We calculated the band gap and formation energy of 9 crystals of space group Pm. The method was rev-vdW-DF2, and the runs were done in Quantum ESPRESSO.

```
crystal      band gap (eV)  formation energy (eV/atom)
WMoSe4               0.890                      -0.643
Ge7SnSe6S2           0.603                      -0.293
WMoTe3S              0.480                      -0.309
HfWMo2Te7Se          0.000                      -0.323
ScGeSbTeSe3          0.000                      -0.718
ReTeS                0.000                      -0.175
ReWMo2P4I4           0.000                      -0.052
Re2W2Te7Se           0.000                      -0.034
ZrMoTe2Se2           0.000                      -0.649
```

In the table, Re2W2Te7Se has the highest formation energy. That value is -0.034 eV/atom. At the other end sits ScGeSbTeSe3, with -0.718 eV/atom. Sorting by formation energy does not sort the band gap. The two look unrelated in this set of crystals. Group the crystals. The 3 that contain rhenium have a mean formation energy of -0.087 eV/atom. The remaining ones have a mean of -0.489 eV/atom.